### Crystals of space group Im-3m: volume per atom and transverse speed of sound

Here are 9 crystals of space group Im-3m. Their volume per atom and transverse speed of sound were calculated with PBEsol in VASP. Mean atomic mass comes straight from the formula, not from the calculations.

```
crystal	mean atomic mass (u)	volume per atom (Å³)	transverse speed of sound (km/s)
Al4Co3Ru	48.2	11.80	4.4
AlRu4Si3	64.4	12.42	3.8
Al3Ni4Sn	54.3	12.64	3.1
Al4NiRu3	58.7	12.84	3.8
Al4Rh3Ir	76.1	13.19	3.3
ScAl3Ir4	111.8	14.04	2.9
Cs3RbCl4	78.2	32.81	1.7
Cs3RbBr4	100.5	37.37	1.5
Cs3RbI4	124.0	44.94	1.3
```

A higher transverse speed of sound usually goes with a smaller volume per atom. Al4NiRu3 and Al3Ni4Sn go against this: Al4NiRu3 has the higher transverse speed of sound (3.8 km/s vs 3.1 km/s), yet its volume per atom is larger (12.84 Å³ vs 12.64 Å³). Averaged over the 3 crystals that contain rubidium, the transverse speed of sound is 1.5 km/s, against 3.5 km/s for the rest.